The table lists lattice parameter b, effective electron mass, median optical transition energy and extinction coefficient at 589 nm for 6 crystals of space group Amm2, all computed with PBEsol in VASP 6.6.1.

| crystal | b (Å) | electron mass (mₑ) | median optical transition energy (eV) | extinction coefficient at 589 nm |
|---|---|---|---|---|
| VTlF8 | 6.238 | 0.50 | 5.42 | 0.00 |
| NbTlF8 | 6.514 | 0.48 | 7.31 | 0.00 |
| TlSbF8 | 6.538 | 0.37 | 8.74 | 0.13 |
| TaTlF8 | 6.553 | 0.45 | 8.02 | 0.02 |
| Li8GeSnO8 | 7.971 | 0.58 | 9.08 | 0.00 |
| Mg4GaInAg2S8 | 8.086 | 0.21 | 6.06 | 0.17 |

The effective electron mass and the extinction coefficient at 589 nm tend to move in opposite directions: larger effective electron mass, lower extinction coefficient at 589 nm.